We computed volume per atom, density, minimum direct gap and formation energy with PBE+D3(BJ) in GPAW for 8 crystals of space group P-3m1 that contain sulfur, and the table gives the results.

```
crystal      volume per atom (Å³)  density (g/cm³)  minimum direct gap (eV)  formation energy (eV/atom)
Pt3SnS8                    18.592             7.15                    0.268                     -0.4924
Hf3TiS8                    20.757             5.60                    0.483                     -1.6198
TiSnS4                     20.370             4.01                    0.535                     -0.9545
W2TeS3                     18.930             8.65                    1.431                     -0.6896
Zr2Hf2SnS10                21.821             4.97                    1.450                     -1.4678
ZrSnS4                     22.013             4.25                    1.525                     -1.1236
Pd3P2S8                    22.333             3.65                    1.536                     -0.3651
HfSnS4                     22.053             5.34                    1.619                     -1.1284
```

For the minimum direct gap, the extremes are HfSnS4 (1.619 eV) and Pt3SnS8 (0.268 eV). If you compare crystals two at a time, the one with the larger volume per atom mostly also has the larger minimum direct gap. Look at Hf3TiS8 and W2TeS3 to see that the rule is not strict: Hf3TiS8 has a larger volume per atom (20.757 Å³ against 18.930 Å³), but a smaller minimum direct gap (0.483 eV against 1.431 eV). In the series TiSnS4 0.535 eV, ZrSnS4 1.525 eV, HfSnS4 1.619 eV, only one element changes, moving down its group, and the minimum direct gap rises at every step.